Here you will find 13 point defects in crystals that contain titanium, each with its maximum shift of a host atom and outward shift of the neighbours as calculated in tblite at the GFN1-xTB level.

```
crystal    crystal structure                                              defect  max. shift of a host atom (Å)  mean outward shift of neighbours (Å)
TiSi4C5                 P3m1          Si vacancy (site 1 of 4), cell of 39 atoms                           1.15                                  0.26
ZrTi5N6                P-3m1          Ti vacancy (site 1 of 3), cell of 47 atoms                           0.11                                  0.10
Ti3CN2                  Immm          Ti vacancy (site 2 of 2), cell of 29 atoms                           0.13                                  0.10
Ti8CN3                 P-4m2          Ti vacancy (site 1 of 4), cell of 23 atoms                           0.14                                  0.10
Ti4CN                   Cmmm  Ti vacancy (next to 1 C and 2 N), cell of 23 atoms                           0.11                                  0.09
HfTi3CN3                 R3m                        Hf vacancy, cell of 31 atoms                           0.11                                  0.08
HfTi3N4                 Pmmm                        Hf vacancy, cell of 31 atoms                           0.12                                  0.04
HfTi3C2N2               Pmmm                        Hf vacancy, cell of 31 atoms                           0.08                                  0.00
HfTi4N5                 R-3m                 Ti-on-Hf antisite, cell of 40 atoms                           0.06                                  0.00
Ti4C3N                  R-3m     N-on-C antisite (site 1 of 2), cell of 32 atoms                           0.03                                  0.00
Ti2CN                 P4/mmm                         N vacancy, cell of 31 atoms                           0.04                                 −0.02
Hf2Ti6CN7             I4/mmm           N vacancy (site 2 of 3), cell of 31 atoms                           0.07                                 −0.03
TiC                 P6_3/mmc                         C vacancy, cell of 31 atoms                           0.10                                 −0.03
```

In general, where the outward shift of the neighbours is larger, the maximum shift of a host atom is larger too, with some exceptions. The N-on-C antisite in Ti4C3N does not fit this tendency. Its outward shift of the neighbours is larger than that of the C vacancy in TiC (0.00 Å against −0.03 Å), yet its maximum shift of a host atom is smaller (0.03 Å against 0.10 Å).